This page collects calculated band gaps for 6 crystals that contain indium. The calculations used revPBE as implemented in Elk 10.4.9. Before these calculations, all structures had been relaxed with LDA. The mean atomic mass is not a calculated result. It follows from the formula.

```json
[
  {"crystal": "In3AsP2", "structure": "I-4m2", "band gap (eV)": 0.53, "mean atomic mass (u)": 80.22},
  {"crystal": "Sc4InN5", "structure": "R-3m", "band gap (eV)": 0.48, "mean atomic mass (u)": 36.47},
  {"crystal": "Sc8AlInN10", "structure": "P2/m", "band gap (eV)": 0.39, "mean atomic mass (u)": 32.08},
  {"crystal": "In4SbP3", "structure": "P-43m", "band gap (eV)": 0.20, "mean atomic mass (u)": 84.25},
  {"crystal": "InTe", "structure": "rock salt", "band gap (eV)": 0.00, "mean atomic mass (u)": 121.21},
  {"crystal": "In4SbAs3", "structure": "P-43m", "band gap (eV)": 0.00, "mean atomic mass (u)": 100.73}
]
```

Crystals with a larger band gap mostly have a lower mean atomic mass. Compare In3AsP2 and Sc8AlInN10: the band gap of In3AsP2 is larger (0.53 eV against 0.39 eV), while its mean atomic mass of 80.22 u is higher than the 32.08 u of Sc8AlInN10.